**Calculated effective electron mass and band gap for crystals that contain antimony**

The table below covers 11 crystals that contain antimony and gives the effective electron mass and band gap of each. r2SCAN calculations in VASP supply every value. All structures use geometries that rev-vdW-DF2 relaxed beforehand.

```json
[
  {"crystal": "GeBi2Sb2Te7 (P-3m1)", "electron mass (mₑ)": 0.09, "band gap (eV)": 0.362},
  {"crystal": "ScGe2SbTe5 (P3m1)", "electron mass (mₑ)": 0.21, "band gap (eV)": 0.365},
  {"crystal": "ScGeSb3Te7 (P3m1)", "electron mass (mₑ)": 0.20, "band gap (eV)": 0.397},
  {"crystal": "GeBi3SbSe7 (P3m1)", "electron mass (mₑ)": 0.16, "band gap (eV)": 0.430},
  {"crystal": "YGeSb3Te7 (P3m1)", "electron mass (mₑ)": 0.48, "band gap (eV)": 0.455},
  {"crystal": "GeBi3SbTe7 (P3m1)", "electron mass (mₑ)": 0.12, "band gap (eV)": 0.508},
  {"crystal": "GeBi3SbS7 (P3m1)", "electron mass (mₑ)": 0.25, "band gap (eV)": 0.760},
  {"crystal": "ScSbO3 (P4mm)", "electron mass (mₑ)": 0.31, "band gap (eV)": 0.842},
  {"crystal": "FeSbO3 (P4mm)", "electron mass (mₑ)": 1.88, "band gap (eV)": 1.114},
  {"crystal": "AlSbO3 (P4mm)", "electron mass (mₑ)": 0.34, "band gap (eV)": 1.433},
  {"crystal": "HgSbI2N (Amm2)", "electron mass (mₑ)": 1.01, "band gap (eV)": 1.535}
]
```

- As a rule, though not without exceptions, the band gap is larger where the effective electron mass is larger.
- The tendency does not hold for ScGe2SbTe5 and GeBi3SbTe7. Although ScGe2SbTe5 has a larger effective electron mass (0.21 mₑ, against 0.12 mₑ for GeBi3SbTe7), its band gap of 0.365 eV is smaller than the 0.508 eV of GeBi3SbTe7.
- GeBi2Sb2Te7 shows the smallest band gap (0.362 eV), while HgSbI2N shows the largest (1.535 eV).